### Calculated density, bulk modulus and shear modulus of crystals of four elements

This table gathers calculated values of density, bulk modulus and shear modulus for 18 crystals of four elements. The calculations used PET-OMat-S and were run in UPET 0.3.1.

\begin{tabular}{lrrr}
\hline
crystal & density (g/cm³) & bulk modulus (GPa) & shear modulus (GPa) \\
\hline
K4MgAsP (R3m) & 1.77 & 14.6 & 8.2 \\
Al2Ga2AsP3 (Fmm2) & 3.48 & 74.6 & 45.9 \\
Al5GaSb4P2 (Cm) & 3.89 & 55.8 & 31.9 \\
Cu6AsPS8 (Pm) & 4.28 & 73.2 & 32.9 \\
AlGa2PN2 (P3m1) & 4.36 & 115.4 & 66.8 \\
MnCu3Se2S2 (Cmm2) & 4.58 & 30.8 & 15.1 \\
La2ScFeO6 (Pm) & 4.98 & 87.8 & 38.6 \\
Ca2Hf2SnCl5 (Immm) & 4.99 & 47.6 & 19.3 \\
MgZn2Hg2Te5 (I-4m2) & 5.94 & 36.1 & 15.6 \\
YCr2BiO6 (R3) & 6.40 & 147.7 & 58.7 \\
Zr2VCo3Si3 (Amm2) & 6.56 & 170.0 & 87.1 \\
TaVTe5Se3 (P1) & 6.93 & 38.0 & 21.0 \\
Hg8Te3SeS4 (P3m1) & 7.32 & 40.2 & 12.6 \\
Li3Co4Ni2Ge3 (Imm2) & 7.38 & 145.7 & 79.5 \\
FeCoSiGe (P4mm) & 7.75 & 170.5 & 38.0 \\
Co3Mo3Si2Ge2 (Pm) & 7.82 & 187.7 & 64.5 \\
Zr3HfCN3 (Amm2) & 8.57 & 235.3 & 145.2 \\
Al2CoNi2Pt (P4mm) & 9.50 & 171.7 & 52.2 \\
\hline
\end{tabular}

As a general tendency, the shear modulus is higher in crystals whose bulk modulus is higher. An exception appears for FeCoSiGe and AlGa2PN2, where FeCoSiGe has the higher bulk modulus (170.5 GPa against 115.4 GPa) but a lower shear modulus (38.0 GPa against 66.8 GPa). Among these crystals, Zr3HfCN3 has the highest bulk modulus (235.3 GPa) and K4MgAsP the lowest (14.6 GPa). The 5 crystals that contain cobalt have a mean bulk modulus of 169.1 GPa, compared with 76.7 GPa for the rest.